Results: band gap and mean nearest-neighbour distance of crystals of space group Cm that contain selenium

The values of band gap and mean nearest-neighbour distance shown here for 7 crystals of space group Cm that contain selenium come from rev-vdW-DF2 calculations carried out in Quantum ESPRESSO. No calculation is needed for the mean atomic mass, which is fixed by the chemical formula.

\begin{tabular}{lrrr}
\hline
crystal & mean atomic mass (u) & band gap (eV) & mean nearest-neighbour distance (Å) \\
\hline
Ge4Te2SeS & 82 & 0.4 & 2.6013 \\
Tl3AsSeS2 & 119 & 0.9 & 2.6282 \\
WSeS & 98 & 1.0 & 2.4630 \\
Pt2Se3S & 110 & 0.0 & 2.4770 \\
Fe2AsPSe6 & 69 & 0.0 & 2.3226 \\
W3SeS5 & 88 & 0.9 & 2.4300 \\
Mo4Te5Se3 & 105 & 0.5 & 2.6265 \\
\hline
\end{tabular}

On the whole, crystals with a higher mean atomic mass also have a larger mean nearest-neighbour distance, though the trend is not strict. One exception is WSeS against Ge4Te2SeS: WSeS has the higher mean atomic mass (98 u against 82 u), yet its mean nearest-neighbour distance is smaller, at 2.4630 Å compared with 2.6013 Å. Of all the entries, Tl3AsSeS2 comes out with the largest mean nearest-neighbour distance (2.6282 Å) and Fe2AsPSe6 with the smallest mean nearest-neighbour distance (2.3226 Å).